Band gaps computed for crystals that contain gallium

Below are the band gaps of 16 crystals that contain gallium. The calculations used MS2 as implemented in GPAW. Structure relaxation was done separately, with PBEsol, before these runs. The mean atomic mass was obtained from the formula and is not an output of the runs.

\begin{tabular}{lrrr}
\hline
crystal & structure & band gap (eV) & mean atomic mass (u) \\
\hline
GaIn3 & Fm-3m & 0.000 & 103.55 \\
NbGa3 & I4/mmm & 0.000 & 75.52 \\
Al3GaSb2As2 & Pm & 0.879 & 68.00 \\
AlGa2As3 & Cm & 1.238 & 65.20 \\
Ga3As2N & P3m1 & 0.000 & 62.17 \\
Ga5As3N2 & C2 & 0.446 & 60.14 \\
GaFe3 & Cu3Au type & 0.000 & 59.31 \\
GaAl3As4 & P3m1 & 1.560 & 56.29 \\
Sr2TaGaO6 & I4/m & 4.389 & 52.19 \\
AlGaAsP & Pmm2 & 1.667 & 50.65 \\
AlGa & R-3m & 0.000 & 48.35 \\
Al2Ga3InP6 & P-4m2 & 1.745 & 46.98 \\
AlGa2P3 & Cm & 1.915 & 43.23 \\
Ga3AlN4 & P-43m & 2.507 & 36.52 \\
Al2GaP3 & Imm2 & 1.957 & 36.10 \\
AlGaB2N4 & P3m1 & 3.813 & 21.79 \\
\hline
\end{tabular}

Crystals with a higher mean atomic mass mostly have a smaller band gap. The tendency does not hold for AlGa2As3 and AlGa. Although AlGa2As3 has a higher mean atomic mass (65.20 u against 48.35 u), its band gap of 1.238 eV is larger than the 0.000 eV of AlGa.